Young's modulus, density and bulk modulus for a set of crystals that contain calcium

This table records the Young's modulus, density and bulk modulus calculated for 10 crystals that contain calcium. The unnamed code was used with PBEsol throughout.

| crystal | structure | Young's modulus (GPa) | density (g/cm³) | bulk modulus (GPa) |
|---|---|---|---|---|
| BaCaAlRuO6 | F-43m | 254.79 | 5.82 | 175.8 |
| BaCaHf2O6 | P4/mmm | 230.28 | 7.51 | 170.2 |
| CaRuO3 | Cmcm | 222.83 | 5.76 | 177.8 |
| Ca2LiReO6 | Fm-3m | 151.68 | 5.51 | 111.4 |
| Ca3Ag3AsP2 | P3 | 114.11 | 5.46 | 75.4 |
| CaGaAsO | P6_3mc | 95.55 | 4.48 | 67.5 |
| SrCaS2 | P4/mmm | 92.37 | 3.24 | 56.9 |
| Ca3PbF8 | Pm-3m | 91.58 | 4.66 | 82.8 |
| CaSnS2 | Cmmm | 84.23 | 4.00 | 61.4 |
| CaLiBi | P4/nmm | 60.24 | 5.50 | 34.5 |

In most cases, a higher density went with a higher bulk modulus. CaLiBi and CaGaAsO went against this. With a density of 5.50 g/cm³, CaLiBi exceeded CaGaAsO, at 4.48 g/cm³, yet the bulk modulus of CaLiBi was 34.5 GPa and thus lower than the 67.5 GPa of CaGaAsO. A further exception was found for BaCaHf2O6 and CaRuO3: BaCaHf2O6 had the higher density (7.51 g/cm³ against 5.76 g/cm³), yet its bulk modulus was lower than that of CaRuO3 (170.2 GPa against 177.8 GPa). For Ca2LiReO6 the density was 5.51 g/cm³ and the bulk modulus 111.4 GPa. For CaLiBi the density was almost the same, 5.50 g/cm³, while the bulk modulus was clearly different, 34.5 GPa.